## The volume per atom and maximum atomic spin moment of crystals of space group C2/c that contain oxygen

Below you will find 18 crystals of space group C2/c that contain oxygen. Their volume per atom and maximum atomic spin moment were calculated with PBE+U, and VASP was the program used.

| crystal | volume per atom (Å³) | max. spin moment of an atom (μB) |
|---|---|---|
| LiGdGe2O6 | 13.7 | 6.84 |
| Mg3FeRhO6 | 11.3 | 4.14 |
| Nb2CoHg2O8 | 13.2 | 2.75 |
| CoAgAuO2 | 17.2 | 2.67 |
| Gd2Be2O5 | 10.8 | 6.84 |
| Sr3CoIrO6 | 13.9 | 2.65 |
| NaVMo2O8 | 11.9 | 1.84 |
| Li2MnAs2O7 | 14.8 | 4.61 |
| Sr3MnRhO6 | 13.9 | 4.01 |
| MnFe2Ag6O6 | 14.2 | 4.53 |
| MnBiO2F2 | 14.4 | 3.88 |
| Nb2Mn2NiO8 | 11.9 | 4.57 |
| Ba2CoO3 | 17.7 | 2.57 |
| CaVSnO5 | 13.8 | 1.02 |
| CrBiO2F2 | 14.3 | 2.90 |
| Mg2Nb2CoO8 | 11.5 | 2.74 |
| FeNiSi2O6 | 10.8 | 3.75 |
| VGaO2F2 | 12.7 | 1.90 |

Comparing maximum atomic spin moment and volume per atom in this table, no clear relation between the two appears.